Crystals of four elements and their calculated effective electron mass, band gap and effective hole mass

For 10 crystals of four elements, the table gives the effective electron mass, band gap and effective hole mass as obtained from r2SCAN+rVV10 calculations carried out with the unnamed code. The atomic positions and cell shapes had already been relaxed with r2SCAN before the present calculations. Unlike the other columns, the mean atomic mass needs no calculation. It is fixed by the formula alone.

```json
[
  {"crystal": "BeAg2SnSe4 (I-4)", "mean atomic mass (u)": 82.4, "electron mass (mₑ)": 0.12, "band gap (eV)": 0.8, "hole mass (mₑ)": 0.3},
  {"crystal": "LaMnAsO (P4/nmm)", "mean atomic mass (u)": 71.2, "electron mass (mₑ)": 8.41, "band gap (eV)": 1.0, "hole mass (mₑ)": 0.5},
  {"crystal": "KHf2FeO6 (Amm2)", "mean atomic mass (u)": 54.8, "electron mass (mₑ)": 5.30, "band gap (eV)": 1.3, "hole mass (mₑ)": 1.8},
  {"crystal": "Zn2Cd2HgS5 (R3m)", "mean atomic mass (u)": 71.6, "electron mass (mₑ)": 0.14, "band gap (eV)": 1.0, "hole mass (mₑ)": 0.4},
  {"crystal": "TaVMoO8 (Cm)", "mean atomic mass (u)": 41.4, "electron mass (mₑ)": 1.24, "band gap (eV)": 1.4, "hole mass (mₑ)": 2.3},
  {"crystal": "Zn2CdTe2Se (Cm)", "mean atomic mass (u)": 96.2, "electron mass (mₑ)": 0.10, "band gap (eV)": 1.2, "hole mass (mₑ)": 0.2},
  {"crystal": "LaMnBiO (P4/nmm)", "mean atomic mass (u)": 104.7, "electron mass (mₑ)": 2.20, "band gap (eV)": 0.6, "hole mass (mₑ)": 0.3},
  {"crystal": "Al2GaIn2As5 (R3m)", "mean atomic mass (u)": 72.8, "electron mass (mₑ)": 0.06, "band gap (eV)": 0.6, "hole mass (mₑ)": 0.2},
  {"crystal": "Al5As2P2N (R3m)", "mean atomic mass (u)": 36.1, "electron mass (mₑ)": 0.19, "band gap (eV)": 0.4, "hole mass (mₑ)": 0.3},
  {"crystal": "LaMnPO (P4/nmm)", "mean atomic mass (u)": 60.2, "electron mass (mₑ)": 3.35, "band gap (eV)": 1.0, "hole mass (mₑ)": 0.7}
]
```

If the crystals are compared in pairs, the one with the larger effective electron mass mostly has the larger effective hole mass too. LaMnAsO and TaVMoO8 show that the rule can fail. The effective electron mass is larger for LaMnAsO (8.41 mₑ) than for TaVMoO8 (1.24 mₑ), whereas the effective hole mass is smaller for LaMnAsO (0.5 mₑ) than for TaVMoO8 (2.3 mₑ).